### Comparing gap between filled and empty levels, maximum shift of a host atom and defect formation energy across point defects in crystals that contain germanium

This table gives calculated gap between filled and empty levels, maximum shift of a host atom and defect formation energy for 8 point defects in crystals that contain germanium. All values come from PBE calculations that we run in VASP.

| crystal | crystal structure | defect | gap between filled and empty levels (eV) | max. shift of a host atom (Å) | defect formation energy (eV) |
|---|---|---|---|---|---|
| GeSe2 | I-42d | Ge-on-Se antisite, cell of 24 atoms | 1.05 | 0.694 | 2.039 |
| Si4GeC3 | I-42m | Ge-on-C antisite (site 2 of 2), cell of 32 atoms | 0.00 | 0.370 | 2.360 |
| Ge2SiN4 | I-42d | Li interstitial, cell of 29 atoms | 0.00 | 0.224 | 2.658 |
| Ge2Sn4Te5Se | P3m1 | Sn vacancy (site 4 of 4), cell of 35 atoms | 0.00 | 0.163 | 0.899 |
| Mg2SiGeO6 | R3 | Ge-on-Mg antisite (site 1 of 2), cell of 40 atoms | 2.56 | 0.152 | 5.285 |
| SiGeO4 | Cmmm | Ge-on-Si antisite, cell of 24 atoms | 2.60 | 0.086 | 3.087 |
| GeSb2Te2Se2 | – | Te-on-Se antisite (3-fold site), sheet, cell of 28 atoms | 0.34 | 0.077 | 0.106 |
| Si3Ge3N8 | R-3m | Ge-on-Si antisite, cell of 28 atoms | 2.53 | 0.071 | 2.705 |

With a gap between filled and empty levels of 2.56 eV for the Ge-on-Mg antisite in Mg2SiGeO6 and 2.60 eV for the Ge-on-Si antisite in SiGeO4, the two crystals are almost equal in this respect, yet the defect formation energy is 5.285 eV for the Ge-on-Mg antisite in Mg2SiGeO6 and 3.087 eV for the Ge-on-Si antisite in SiGeO4. Crystals with a larger gap between filled and empty levels tend to have a higher defect formation energy as well. The Ge-on-Se antisite in GeSe2 does not follow this trend. Its gap between filled and empty levels is larger than that of the Li interstitial in Ge2SiN4 (1.05 eV against 0.00 eV), but its defect formation energy is lower (2.039 eV against 2.658 eV). The 3 crystals that contain selenium have a mean gap between filled and empty levels of 0.46 eV, while the others average 1.54 eV. All defects here are neutral. Their energies refer to atoms exchanged with the pure elements.